The table lists densities of states near the Fermi level for 12 crystals of space group P4/mmm, calculated with vdW-DF-cx in SIESTA. Structures were relaxed beforehand with PBE. The mean atomic mass requires no calculation, only the formula.

```
crystal    mean atomic mass (u)  DOS within 0.2 eV of the Fermi level (states/eV per atom)
La2FeCoO6                 48.86                                                      0.565
Ga2Co                     66.13                                                      0.468
La2CrFeO6                 48.17                                                      0.435
Sr2HfNbO6                 54.26                                                      0.240
Zr4CuHg                  104.84                                                      0.842
KLaRu2O6                  47.61                                                      0.732
La2VCrO6                  47.68                                                      0.363
K2RuMoO6                  37.12                                                      0.346
Ba2VRuO6                  52.27                                                      0.379
La2VFeO6                  48.06                                                      0.423
Ba2TaFeO6                 60.74                                                      0.234
Sr2HfTaO6                 63.07                                                      0.203
```

Zr4CuHg has the highest density of states near the Fermi level (0.842 states/eV per atom), Sr2HfTaO6 the lowest density of states near the Fermi level (0.203 states/eV per atom). Here the density of states near the Fermi level says little about the mean atomic mass.